Using the unnamed code and HSE06, the mean nearest-neighbour distance and density of states near the Fermi level were calculated for 7 crystals that contain tantalum, as listed in the table below. The mean atomic mass needs no calculation, since the formula alone fixes it.

\begin{tabular}{lrrr}
\hline
crystal & mean atomic mass (u) & mean nearest-neighbour distance (Å) & DOS within 0.2 eV of the Fermi level (states/eV per atom) \\
\hline
TaP (rock salt) & 106.0 & 2.5130 & 0.605 \\
TaRh (P4/nmm) & 141.9 & 2.6002 & 0.558 \\
TaNi (P4/nmm) & 119.8 & 2.5667 & 0.406 \\
TaSiC2 (P-4m2) & 58.3 & 1.9666 & 0.389 \\
TaN (rock salt) & 97.5 & 2.1902 & 0.318 \\
TaNi2Si2 (I4/mmm) & 70.9 & 2.3313 & 0.261 \\
TaNb3CN3 (P3m1) & 64.2 & 1.9877 & 0.236 \\
\hline
\end{tabular}

The density of states near the Fermi level ranges from 0.236 states/eV per atom for TaNb3CN3 up to 0.605 states/eV per atom for TaP. In general, where the density of states near the Fermi level is higher, the mean atomic mass is higher too, with some exceptions. TaSiC2 does not fit this tendency. Its density of states near the Fermi level is higher than that of TaNi2Si2 (0.389 states/eV per atom against 0.261 states/eV per atom), yet its mean atomic mass is lower (58.3 u against 70.9 u).